Values of mean nearest-neighbour distance and work function in films with (110) faces that contain gold

Below are calculated mean nearest-neighbour distance and work function for 9 films with (110) faces that contain gold. The values come from PBEsol calculations run in GPAW.

```
crystal            crystal structure                     film  mean nearest-neighbour distance (Å)  work function (eV)
Cu5Au3Ir2(110)                     –  10 Å, Ir at the surface                                2.623                5.37
CuAu(110)                     P4/mmm                   12.0 Å                                2.663                5.01
VAu4(110)                       I4/m                    9.0 Å                                2.761                4.99
MnAu2(110)                    I4/mmm                    9.4 Å                                2.736                4.84
Ta5Nb9Au6(110)                     –  12 Å, Au at the surface                                2.762                4.73
In3Ni2Au(110)                      –   8 Å, Ni at the surface                                2.754                4.41
In2Au(110)              antifluorite                   11.5 Å                                2.812                4.40
In3Ag2Au(110)                      –   8 Å, Ag at the surface                                2.922                4.35
Li4Sc3In3Au2(110)                  –   7 Å, Li at the surface                                2.816                3.81
```

The largest work function belongs to Cu5Au3Ir2(110) and the smallest work function to Li4Sc3In3Au2(110). Across the table, the mean nearest-neighbour distance largely falls as the work function rises. Compare VAu4(110) and MnAu2(110): work function 4.99 eV and 4.84 eV, mean nearest-neighbour distance 2.761 Å and 2.736 Å. Despite the larger work function, VAu4(110) has the larger mean nearest-neighbour distance. Averaged over the 4 crystals that contain indium, the work function is 4.24 eV, against 4.99 eV for the rest.